The table below lists the work function and density of states near the Fermi level of 14 films with (100) faces that contain silver. All values were calculated with PBE in GPAW 26.7.0.

| crystal | crystal structure | film | work function (eV) | DOS within 0.2 eV of the Fermi level (states/eV per atom) |
|---|---|---|---|---|
| Ga2InAg3(100) | – | 7 Å, Ga at the surface | 4.305 | 0.376 |
| Ag3Pd(100) | Pnnm | 10.0 Å | 4.557 | 0.349 |
| AgAu5(100) | C2/m | 21.5 Å | 5.069 | 0.307 |
| CuAgSb(100) | – | 8 Å, Ag at the surface | 4.426 | 0.404 |
| Cu2AgSn(100) | – | 7 Å, Cu at the surface | 4.392 | 0.404 |
| Al2InAg3(100) | – | 7 Å, Al at the surface | 4.400 | 0.344 |
| CdAg2(100) | Immm | 9.1 Å | 4.056 | 0.351 |
| ScAgHg(100) | – | 7 Å, Hg at the surface | 3.950 | 0.770 |
| Ti5Al9Ag6(100) | – | 10 Å, Ag at the surface | 4.108 | 0.749 |
| AlAg(100) | P2/m | 8.6 Å | 4.141 | 0.406 |
| MgAgSb(100) | P4/nmm | 8.9 Å | 3.739 | 0.184 |
| CuAg2Sn(100) | Pmn2_1 | 7.1 Å | 4.414 | 0.325 |
| Ti3Al10Ag2(100) | – | 11 Å, Ag at the surface | 4.373 | 0.585 |
| Al3Ag(100) | – | 10 Å, Al at the surface | 4.051 | 0.347 |

The work function and the density of states near the Fermi level do not appear to be related in any clear way for these crystals. CdAg2(100) and Ti5Al9Ag6(100) have nearly the same work function (4.056 eV and 4.108 eV) but clearly different densities of states near the Fermi level: 0.351 states/eV per atom and 0.749 states/eV per atom.